The defect formation energy and maximum atomic spin moment of point defects in crystals that contain tungsten, as calculated

The following table holds calculated values of the defect formation energy and maximum atomic spin moment for 8 point defects in crystals that contain tungsten. The calculations were done with PBE in the unnamed plane-wave code.

| crystal | crystal structure | defect | defect formation energy (eV) | max. spin moment of an atom (μB) |
|---|---|---|---|---|
| SrWO4 | I4_1/a | Sr vacancy, cell of 23 atoms | 10.891 | 0.157 |
| Fe2WB3 | Amm2 | W vacancy, cell of 35 atoms | 1.552 | 1.742 |
| WO3 | Cmcm | H interstitial, cell of 33 atoms | 2.474 | 0.810 |
| Co3W | P6_3/mmc | Co-on-W antisite, cell of 24 atoms | 0.736 | 1.966 |
| MgZnW2O8 | P2 | O vacancy (site 3 of 4), cell of 23 atoms | 5.865 | 0.123 |
| Li2CuWMoO8 | P1 | Li vacancy (site 1 of 2), cell of 25 atoms | 4.434 | 0.572 |
| TiVW2O8 | Immm | Ti-on-W antisite, cell of 36 atoms | −2.989 | 1.520 |
| NbCrW2P2 | P4mm | Cr-on-P antisite (next to 1 Nb, 8 P and 5 W), cell of 24 atoms | 1.878 | 2.099 |

The maximum atomic spin moment and the defect formation energy broadly run in opposite directions: the crystals with a larger maximum atomic spin moment mostly have a lower defect formation energy. This does not hold for the Cr-on-P antisite in NbCrW2P2 and the Ti-on-W antisite in TiVW2O8. The maximum atomic spin moment of the Cr-on-P antisite in NbCrW2P2 is larger (2.099 μB against 1.520 μB), but its defect formation energy is higher, at 1.878 eV against −2.989 eV. Averaged over the 5 crystals that contain oxygen, the maximum atomic spin moment comes to 0.636 μB. The other crystals give a mean of 1.936 μB. The largest maximum atomic spin moment in the table is found for the Cr-on-P antisite in NbCrW2P2 (2.099 μB), and the smallest for the O vacancy in MgZnW2O8 (0.123 μB).